## Calculated density of states near the Fermi level, distance to the site's neighbours and change in volume per atom of point defects in crystals that contain nitrogen

The table lists 19 point defects in crystals that contain nitrogen. For each, it gives the density of states near the Fermi level, distance to the site's neighbours and change in volume per atom. The values were calculated with r2SCAN in VASP.

| crystal | crystal structure | defect | DOS within 0.4 eV of the Fermi level (states/eV per atom) | mean distance to neighbours (Å) | change in volume (%) |
|---|---|---|---|---|---|
| HfTi4N5 | R-3m | 20% O | 0.43 | 2.25 | 0.3 |
| Ti5C2N3 | C2/m | W-doped, cell of 30 atoms | 0.32 | 2.16 | 0.1 |
| MoN | P6_3/mmc | 25% Zn | 0.25 | 2.19 | −0.6 |
| HfTiN2 | P-3m1 | 25% C | 0.28 | 2.24 | 2.5 |
| ZrHfN2 | P-1 | Pb-doped, cell of 32 atoms | 0.27 | 2.49 | 2.7 |
| HfTi7N8 | C2/m | 6.25% O | 0.41 | 2.23 | 0.2 |
| Hf2Ti5N7 | C2/m | 14.3% C | 0.37 | 2.15 | 0.9 |
| Nb3Mo3C5N | P31m | 11.1% Bi | 0.43 | 2.47 | 2.0 |
| Ti3CN2 | P-3m1 | Hf-doped, cell of 24 atoms | 0.36 | 2.17 | 2.1 |
| Zr3HfN4 | Pmmm | 16.7% Bi | 0.30 | 2.42 | 4.9 |
| Hf4CN3 | Cmmm | Ta-doped, cell of 32 atoms | 0.25 | 2.26 | −0.5 |
| HfNbCN | R3m | Cl-doped, cell of 28 atoms | 0.36 | 2.55 | 3.6 |
| Hf2TiCN2 | P3m1 | B-doped, cell of 24 atoms | 0.27 | 2.23 | 1.0 |
| TiN | rock salt | 25% O | 0.48 | 2.12 | 0.5 |
| TiMo3CN3 | P3m1 | 16.7% B | 0.45 | 2.34 | 2.6 |
| Ti4C3N | Pm-3m | P-doped, cell of 32 atoms | 0.25 | 2.31 | 3.6 |
| W2Mo3N5 | P-6m2 | 6.67% P | 0.47 | 2.38 | 3.5 |
| Hf4C3N | Pm-3m | Ta-doped, cell of 32 atoms | 0.18 | 2.26 | −0.8 |
| Nb2CN | Imm2 | 12.5% S | 0.47 | 2.39 | 2.7 |

No clear pattern connected change in volume per atom with density of states near the Fermi level among these crystals. TiN with 25% O had the highest density of states near the Fermi level in the table, 0.48 states/eV per atom. Ta-doped Hf4C3N had the lowest, 0.18 states/eV per atom.